### Table of density, formation energy and mean nearest-neighbour distance for crystals of three elements

I calculated the density, formation energy and mean nearest-neighbour distance of 9 crystals of three elements with PBE+D3(BJ), using the unnamed plane-wave code, and collected the results in the table below.

```
crystal	structure	density (g/cm³)	formation energy (eV/atom)	mean nearest-neighbour distance (Å)
LiHO	Cmcm	1.79	-1.5509	1.2895
NbWS4	P-3m1	6.22	-1.0510	2.4356
TaMo3S8	Pmm2	5.71	-1.0500	2.4108
ReMo3S8	P-6m2	5.89	-0.8584	2.3984
CuSnO2	Imma	5.32	-0.7843	2.0251
TiPtSe4	P-3m1	7.47	-0.7258	2.5365
NbFeSe4	Cm	6.56	-0.5744	2.4386
Ga2TeSe	P3m1	5.27	-0.4071	2.5115
Ga4Te3Se	P-6m2	5.37	-0.3517	2.5361
```

Crystals with a larger mean nearest-neighbour distance mostly have a higher formation energy as well. NbWS4 has a larger mean nearest-neighbour distance than CuSnO2 (2.4356 Å against 2.0251 Å), yet its formation energy is lower (-1.0510 eV/atom against -0.7843 eV/atom). In this table TiPtSe4 reaches the largest mean nearest-neighbour distance, 2.5365 Å, while LiHO has the smallest mean nearest-neighbour distance, 1.2895 Å.